The table lists the distance to the site's neighbours and change in volume per atom of 10 selenium-doped crystals, calculated with r2SCAN+SOC in the unnamed code.

```
crystal    crystal structure                      defect  mean distance to neighbours (Å)  change in volume (%)
La3Au3Bi4              I-43d  Se-doped, cell of 40 atoms                            2.938                  -0.3
Cu2ZnSnS4                I-4  Se-doped, cell of 40 atoms                            2.486                  -0.1
InAs               rock salt  Se-doped, cell of 32 atoms                            2.888                   0.4
CdSnAs2                P-4m2  Se-doped, cell of 32 atoms                            2.744                   0.8
ZnS              zinc blende  Se-doped, cell of 32 atoms                            2.426                   0.9
Ir3S8                    R-3  Se-doped, cell of 33 atoms                            2.419                   1.1
TiC                rock salt  Se-doped, cell of 54 atoms                            2.369                   2.5
ZnO                 wurtzite  Se-doped, cell of 36 atoms                            2.254                   2.5
TaN                  WC type  Se-doped, cell of 36 atoms                            2.391                   3.5
Ba3SiO5               I4/mcm  Se-doped, cell of 36 atoms                            2.227                   5.7
```

The distance to the site's neighbours tends to fall as the change in volume per atom rises. Compare Se-doped TaN with Se-doped ZnO: the change in volume per atom is 3.5 % and 2.5 %, so Se-doped TaN has the larger change in volume per atom. The distance to the site's neighbours of Se-doped TaN (2.391 Å) is nevertheless larger than that of Se-doped ZnO (2.254 Å). Highest value of change in volume per atom: Se-doped Ba3SiO5, 5.7 %. Lowest value: Se-doped La3Au3Bi4, -0.3 %.